### The minimum direct gap, electron affinity and ionisation energy of films with (11-20) faces, calculated

For 7 films with (11-20) faces, the table shows minimum direct gap, electron affinity and ionisation energy. These are results of PBE+D3 calculations run in VASP. The structures had been relaxed beforehand with LDA.

<table>
<tr><th>crystal</th><th>crystal structure</th><th>film</th><th>minimum direct gap (eV)</th><th>electron affinity (eV)</th><th>ionisation energy (eV)</th></tr>
<tr><td>Hg2TeS(11-20)</td><td>R3m</td><td>8.7 Å</td><td>0.71</td><td>4.352</td><td>5.06</td></tr>
<tr><td>Ge3C(11-20)</td><td>P3m1</td><td>8.9 Å</td><td>0.25</td><td>4.322</td><td>4.58</td></tr>
<tr><td>ZnCdO2(11-20)</td><td>R3m</td><td>10.0 Å</td><td>0.71</td><td>4.853</td><td>5.56</td></tr>
<tr><td>MgHgSe2(11-20)</td><td>P3m1</td><td>8.5 Å</td><td>1.54</td><td>4.220</td><td>5.76</td></tr>
<tr><td>CdHgSeS(11-20)</td><td>R3m</td><td>6.3 Å</td><td>1.18</td><td>4.300</td><td>5.48</td></tr>
<tr><td>Li3Sb(11-20)</td><td>P6_3/mmc</td><td>6.8 Å</td><td>0.89</td><td>3.323</td><td>4.19</td></tr>
<tr><td>CsICl2(11-20)</td><td>R-3m</td><td>15.0 Å</td><td>2.33</td><td>3.528</td><td>5.64</td></tr>
</table>

At the top of the range in electron affinity stands ZnCdO2(11-20), with 4.853 eV. At the bottom stands Li3Sb(11-20), with 3.323 eV. Broadly, as the minimum direct gap rises here, the electron affinity falls. Not every pair follows the tendency. MgHgSe2(11-20) has a larger minimum direct gap than Li3Sb(11-20) (1.54 eV and 0.89 eV), but its electron affinity is larger (4.220 eV and 3.323 eV).